## Computed band gap, formation energy and effective electron mass of crystals of space group C2

Below are the band gap, formation energy and effective electron mass of 10 crystals of space group C2. These were computed, not measured. We used PBEsol as run in SIESTA 5.4.2. Unlike the other columns, the mean atomic mass was not computed. It was derived from the formula.

| crystal | mean atomic mass (u) | band gap (eV) | formation energy (eV/atom) | electron mass (mₑ) |
|---|---|---|---|---|
| ZrHf2Si2SnO12 | 45.28 | 3.63 | −2.7292 | 1.23 |
| LaYSi2O7 | 36.00 | 4.71 | −3.2721 | 0.56 |
| HfSi2Ge3N8 | 40.33 | 1.74 | −0.7852 | 0.35 |
| Ba2Zn3PbO6 | 64.50 | 2.49 | −1.8983 | 0.61 |
| In2CdSe2S2 | 80.59 | 1.05 | −0.6190 | 0.13 |
| ScGa2InB4N8 | 28.41 | 2.50 | −0.9702 | 0.49 |
| Mg2Ge2SbAs2P | 62.06 | 0.57 | −0.1771 | 0.07 |
| Hf3Si3N8 | 52.27 | 1.68 | −1.5160 | 0.62 |
| ZrSi2Ge3N8 | 34.10 | 1.66 | −0.7597 | 0.35 |
| Si3Ge3N8 | 29.59 | 2.98 | −0.7311 | 0.43 |

LaYSi2O7 had the largest band gap in the table, 4.71 eV. Mg2Ge2SbAs2P had the smallest, 0.57 eV. We saw a tendency in the table. Where the band gap was larger, the formation energy was mostly lower.

Compare Si3Ge3N8 with Hf3Si3N8. The band gap of Si3Ge3N8 was 2.98 eV, that of Hf3Si3N8 was 1.68 eV. The formation energy came to −0.7311 eV/atom and −1.5160 eV/atom. So the formation energy of Si3Ge3N8 was higher, against the tendency. The mean band gap was 3.61 eV for the 3 crystals that contain oxygen. It was 1.74 eV for all other crystals. Band gaps from PBEsol are usually smaller than measured ones.